Listed here are 11 films that contain arsenic together with their surface energy, minimum direct gap and mean nearest-neighbour distance. The calculations used PBEsol as implemented in VASP.

| crystal | crystal structure | film | surface energy (J/m²) | minimum direct gap (eV) | mean nearest-neighbour distance (Å) |
|---|---|---|---|---|---|
| Al4AsP3(010) | Cm | 7.8 Å | 0.920 | 1.45 | 2.35 |
| Al2GaAsP2(11-20) | P3m1 | 7.8 Å | 0.857 | 1.40 | 2.35 |
| GaTlAsP(11-20) | R3m | 4.1 Å | 0.445 | 1.41 | 2.40 |
| Al2GaIn3As3P3(010) | Cm | 12.3 Å | 0.744 | 1.29 | 2.42 |
| AlGa3InAs5(010) | Imm2 | 4.1 Å | 0.556 | 1.31 | 2.42 |
| Al5InAs6(010) | Cm | 18.3 Å | 0.811 | 1.45 | 2.46 |
| Cd2AsCl(11-20) | P3m1 | 4.4 Å | 0.144 | 2.03 | 2.53 |
| AlInSbAs(11-20) | P3m1 | 6.5 Å | 0.548 | 1.02 | 2.54 |
| GaIn4Sb3As2(11-20) | R3m | 8.9 Å | 0.445 | 0.78 | 2.67 |
| BaAgAs(11-20) | P6_3/mmc | 9.1 Å | 0.802 | 0.48 | 2.77 |
| NaSrAs(10-10) | P-62m | 6.7 Å | 0.745 | 0.33 | 2.94 |

On the whole, mean nearest-neighbour distance runs against minimum direct gap: where the minimum direct gap is larger, the mean nearest-neighbour distance tends to be smaller. The trend does not hold for Cd2AsCl(11-20) and Al2GaAsP2(11-20). Although the minimum direct gap of Cd2AsCl(11-20) is larger (2.03 eV versus 1.40 eV), its mean nearest-neighbour distance is larger (2.53 Å versus 2.35 Å).